Listed below are the formation energy and volume per atom of 16 crystals that contain hafnium. The numbers come from calculations with LDA as the method and SIESTA 5.4.2 as the code. Mean atomic masses were worked out from the formulas and do not depend on the method of calculation.

| crystal | structure | formation energy (eV/atom) | volume per atom (Å³) | mean atomic mass (u) |
|---|---|---|---|---|
| SrHfBi4Sb2 | P-4m2 | -0.23 | 27.9 | 168.2 |
| SrHfBi2Sb4 | P4/mmm | -0.26 | 26.9 | 146.4 |
| HfPtTe4 | P2/m | -0.45 | 26.7 | 147.3 |
| Hf2W2Te6SeS | Pm | -0.47 | 24.7 | 133.4 |
| HfPbSeC | P3m1 | 0.06 | 21.5 | 119.2 |
| Hf2Ta | P3m1 | 0.13 | 19.3 | 179.3 |
| HfSi | Cmmm | -0.56 | 16.5 | 103.3 |
| Hf3Ti5Si8 | Pmm2 | -0.59 | 15.1 | 62.5 |
| BaHf2PbO6 | P4/mmm | -3.40 | 13.8 | 79.8 |
| Sr2HfPbO6 | C2/m | -3.06 | 13.8 | 65.7 |
| HfNb3O8 | C2/m | -3.28 | 11.7 | 48.8 |
| HfNbO4 | P2_1 | -3.49 | 10.8 | 55.9 |
| HfV2WO8 | Pmmm | -2.96 | 10.6 | 49.4 |
| Hf2SiGeO8 | P-1 | -3.16 | 10.2 | 48.8 |
| HfNbO4 | I4_1/amd | -3.41 | 10.1 | 55.9 |
| HfTi2N3 | C2/m | -2.41 | 9.9 | 52.7 |

No crystal here exceeds SrHfBi4Sb2 in volume per atom, which reaches 27.9 Å³, and none falls below HfTi2N3, which comes to 9.9 Å³. The volume per atom and the mean atomic mass move mostly in the same direction: a larger volume per atom usually goes with a higher mean atomic mass. The volume per atom of HfNb3O8 is larger than that of HfNbO4 (I4_1/amd), 11.7 Å³ compared with 10.1 Å³, and still its mean atomic mass is lower: 48.8 u for HfNb3O8, 55.9 u for HfNbO4 (I4_1/amd). A mean volume per atom of 11.6 Å³ is found for the 7 crystals that contain oxygen, compared with 20.9 Å³ for all others.